For 6 titanium-doped crystals, the gap between filled and empty levels and distance to the site's neighbours were calculated with r2SCAN+rVV10, using the unnamed plane-wave code. The results are given in the following table.

| crystal | crystal structure | defect | gap between filled and empty levels (eV) | mean distance to neighbours (Å) |
|---|---|---|---|---|
| Al2In3N5 | R3m | Ti-doped, cell of 40 atoms | 0.000 | 1.94 |
| InSe | P6_3/mmc | Ti-doped, cell of 32 atoms | 0.296 | 2.75 |
| ZnGaNO | Pca2_1 | Ti-doped, cell of 32 atoms | 0.000 | 1.91 |
| CdGeP2 | I-42d | Ti-doped, cell of 32 atoms | 0.660 | 2.47 |
| WO3 | P4/nmm | Ti-doped, cell of 32 atoms | 0.000 | 1.90 |
| ZnSnP2 | I-42d | Ti-doped, cell of 40 atoms | 1.028 | 2.40 |

In most cases, a larger distance to the site's neighbours was accompanied by a larger gap between filled and empty levels. An exception to this tendency was Ti-doped InSe: its distance to the site's neighbours was larger than that of Ti-doped ZnSnP2 (2.75 Å against 2.40 Å), yet its gap between filled and empty levels was smaller (0.296 eV against 1.028 eV).